## Maximum shift of a host atom and defect formation energy across lanthanum vacancies

This table lists the maximum shift of a host atom and defect formation energy of 7 lanthanum vacancies. We calculate all values with PBE in Quantum ESPRESSO.

| crystal | crystal structure | defect | max. shift of a host atom (Å) | defect formation energy (eV) |
|---|---|---|---|---|
| LaIn3 | Cu3Au type | La vacancy, cell of 31 atoms | 0.1 | 2.95 |
| La3Al2GaO9 | P-3m1 | La vacancy (site 1 of 2), cell of 44 atoms | 0.1 | 11.41 |
| LaAl3Au | I4mm | La vacancy, cell of 24 atoms | 0.1 | 4.08 |
| LaAlO3 | I4/mcm | La vacancy, cell of 39 atoms | 0.3 | 11.88 |
| La3YO6 | Pm | La vacancy (site 3 of 3), cell of 29 atoms | 0.8 | 12.06 |
| LaAu2 | Imma | La vacancy, cell of 23 atoms | 0.2 | 3.05 |
| La5YO9 | P3m1 | La vacancy (site 5 of 5), cell of 44 atoms | 0.7 | 11.83 |

As a rule, though not without exceptions, the defect formation energy is higher where the maximum shift of a host atom is larger. The La vacancy in LaAu2 and the La vacancy in La3Al2GaO9 run against this tendency: the La vacancy in LaAu2 has the larger maximum shift of a host atom (0.2 Å against 0.1 Å), yet its defect formation energy is lower (3.05 eV against 11.41 eV). For the 4 crystals that contain oxygen, the maximum shift of a host atom averages 0.5 Å, compared with 0.1 Å for the rest.

Each defect energy describes a neutral defect whose atoms come from or go to the pure elements.